For each of 14 crystals that contain iron, the table gives the Drude plasma energy, mean nearest-neighbour distance and basal-plane product of resistivity and mean free path as calculated with PBEsol in VASP.

| crystal | structure | Drude plasma energy (eV) | mean nearest-neighbour distance (Å) | basal-plane product of resistivity and mean free path (×10⁻¹⁶ Ω m²) |
|---|---|---|---|---|
| BaFe2P2 | I4/mmm | 3.004 | 2.4054 | 17.13 |
| LaFeGe3 | I4mm | 3.165 | 2.4532 | 25.17 |
| TiFe | CsCl type | 3.803 | 2.5222 | 19.25 |
| YFe2Si2 | I4/mmm | 3.914 | 2.4038 | 13.17 |
| Al3Fe2Ni | P-3m1 | 4.045 | 2.4478 | 12.19 |
| LaFe2P2 | I4/mmm | 4.057 | 2.3669 | 14.46 |
| MnFeCoPd | P4mm | 4.344 | 2.4764 | 8.54 |
| FeW | P4/mmm | 4.475 | 2.5673 | 9.53 |
| Fe2CoNi | P-6m2 | 5.217 | 2.4532 | 4.91 |
| MnFe2Co | P3m1 | 5.858 | 2.3805 | 4.65 |
| AlFe | CsCl type | 5.906 | 2.4647 | 5.92 |
| FeCo | WC type | 6.206 | 2.3859 | 4.12 |
| FeCo2Ni | I4/mmm | 6.277 | 2.4611 | 6.46 |
| FeRu | WC type | 7.426 | 2.5058 | 4.91 |

Where the Drude plasma energy is higher, the basal-plane product of resistivity and mean free path is mostly smaller. Compare FeCo2Ni with MnFe2Co: the Drude plasma energy is 6.277 eV against 5.858 eV, so higher for FeCo2Ni, while the basal-plane product of resistivity and mean free path of FeCo2Ni is larger, 6.46 ×10⁻¹⁶ Ω m² against 4.65 ×10⁻¹⁶ Ω m².

Values of basal-plane product of resistivity and mean free path range from 4.12 ×10⁻¹⁶ Ω m² for FeCo to 25.17 ×10⁻¹⁶ Ω m² for LaFeGe3. Crystals that contain cobalt (5 in the table) average 5.74 ×10⁻¹⁶ Ω m² in basal-plane product of resistivity and mean free path, and the rest 13.53 ×10⁻¹⁶ Ω m².